# Calculated Young's modulus, density and transverse speed of sound of crystals that contain tin

Calculations with PBE in the unnamed plane-wave code gave the Young's modulus, density and transverse speed of sound of 10 crystals that contain tin, which are collected in the table below. The column of mean atomic mass followed from the formula alone and was not part of the calculated results.

| crystal | structure | Young's modulus (GPa) | density (g/cm³) | mean atomic mass (u) | transverse speed of sound (km/s) |
|---|---|---|---|---|---|
| SnSe2 | Fd-3m | 47 | 5.43 | 92 | 1.87 |
| Sn4Te3S5 | R3m | 27 | 4.95 | 85 | 1.43 |
| Sn2SeS3 | R-3m | 57 | 4.50 | 69 | 2.27 |
| HfSnO4 | C2/m | 126 | 6.99 | 60 | 2.57 |
| ZrSnC2 | P3m1 | 151 | 5.88 | 58 | 3.13 |
| Zn2SnO4 | spinel | 128 | 6.20 | 45 | 2.75 |
| TiSn3O8 | C222 | 132 | 5.41 | 44 | 3.00 |
| GeSnO4 | Immm | 240 | 6.32 | 43 | 3.85 |
| SiGeSnO6 | P1 | 50 | 3.82 | 35 | 2.32 |
| Mg2SnO4 | Imma | 173 | 4.59 | 33 | 3.83 |

Crystals with a higher transverse speed of sound tended to have a higher Young's modulus as well. This tendency did not hold for SiGeSnO6 and Sn2SeS3. Although SiGeSnO6 had the higher transverse speed of sound (2.32 km/s against 2.27 km/s), its Young's modulus of 50 GPa was lower than the 57 GPa of Sn2SeS3. No crystal in the table exceeded GeSnO4 in transverse speed of sound (3.85 km/s), and none fell below Sn4Te3S5 (1.43 km/s).